Calculated values of volume per atom and density are reported here for 10 crystals of space group P321. They were obtained with VASP 6.6.1 at the PBEsol level. The mean atomic mass requires no calculation, being determined by the composition of each crystal.

| crystal | volume per atom (Å³) | density (g/cm³) | mean atomic mass (u) |
|---|---|---|---|
| NbAl10W | 15.6 | 4.86 | 46 |
| TaNb5Co2S12 | 16.0 | 5.97 | 57 |
| TaNbN2 | 11.2 | 11.15 | 75 |
| LiAu2H6 | 9.1 | 8.23 | 45 |
| SiGeO4 | 16.8 | 2.71 | 27 |
| NbMoN2 | 10.9 | 8.24 | 54 |
| Ta5NbMn2S12 | 16.0 | 7.75 | 75 |
| Si2GeSnO8 | 18.2 | 2.85 | 31 |
| TaNbC2 | 11.9 | 10.38 | 74 |
| TaNbCN | 11.6 | 10.74 | 75 |

Crystals with a larger volume per atom generally have a lower density, although the trend is not without exceptions. TaNbCN and LiAu2H6 depart from this trend: TaNbCN has the larger volume per atom (11.6 Å³ against 9.1 Å³), yet its density is higher (10.74 g/cm³ against 8.23 g/cm³). TaNbCN occupies more volume per atom than LiAu2H6 but is nonetheless denser. The explanation lies in the mean atomic mass, 75 u against 45 u, as density is obtained by dividing this mass by the volume per atom. The 3 crystals that contain nitrogen have a mean volume per atom of 11.2 Å³, compared with 14.8 Å³ for the remainder.